Results for crystals that contain sulfur: maximum atomic spin moments

For 18 crystals that contain sulfur, the maximum atomic spin moments were calculated with LDA using VASP. The results are tabulated below. The calculations started from structures already relaxed with PBEsol. The column for mean atomic mass came from the chemical formula alone, not from any calculation.

```
crystal	structure	mean atomic mass (u)	max. spin moment of an atom (μB)
Li4Fe3CoS8	R-3m	31.92	0.94
CaTi2S4	I4_1/amd	37.72	0.40
VS2	Pa-3	38.35	1.29
CoS2	Pa-3	41.02	0.00
Cr2NiS4	C2/m	41.56	2.12
MnS	Cmc2_1	43.50	3.71
MnS	R-3m	43.50	3.93
Mn2ZnS3	Immm	45.24	3.63
FeCu6GeS8	F-43m	47.89	2.22
Cr2CdS4	spinel	49.23	2.82
AlMo4S8	F-43m	51.33	0.00
CaMnSeS	R3m	51.51	4.25
Co3Ge2S2	R-3m	55.17	0.00
MnZnSeS	R3m	57.84	3.97
Rb4CrS4	P-43m	58.01	1.78
Rb4MoS4	P-43m	62.90	1.30
BaMoS3	P6_3/mmc	65.89	0.99
Co3Sn2S2	R-3m	68.33	0.24
```

No clear tendency linked the mean atomic mass to the maximum atomic spin moment among these crystals.

Not all of these crystals have necessarily been made. Some exist only on paper, and the calculations did not decide the question.